We calculated the Fermi velocity and lattice parameter a of 9 crystals with the Heusler structure with SCAN, using VASP 6.6.1. The table collects the results.

| crystal | mean Fermi velocity (×10⁵ m/s) | a (Å) |
|---|---|---|
| AlGaCo2 | 2.81 | 5.636 |
| ZrAlNi2 | 3.66 | 6.060 |
| LiCd2Pt | 10.78 | 6.449 |
| LiIn2Pt | 12.22 | 6.470 |
| LaInAg2 | 6.98 | 7.173 |
| Li2MgPb | 9.14 | 6.735 |
| LiZrPt2 | 8.67 | 6.332 |
| ZrGaNi2 | 3.38 | 6.038 |
| ZrInNi2 | 3.51 | 6.240 |

Crystals with a higher Fermi velocity mostly have a larger lattice parameter a too. LiCd2Pt and LaInAg2 go against this. LiCd2Pt has the higher Fermi velocity, 10.78 ×10⁵ m/s to 6.98 ×10⁵ m/s, while its lattice parameter a of 6.449 Å is smaller than the 7.173 Å of LaInAg2.

In ZrAlNi2 6.060 Å, ZrGaNi2 6.038 Å, ZrInNi2 6.240 Å, one element moves down its group, and the lattice parameter a shows no steady trend. If we group by whether the crystals contain indium, the 3 that do average 6.628 Å in lattice parameter a, and the others 6.208 Å. The lattice parameter a ranges from 5.636 Å for AlGaCo2 up to 7.173 Å for LaInAg2.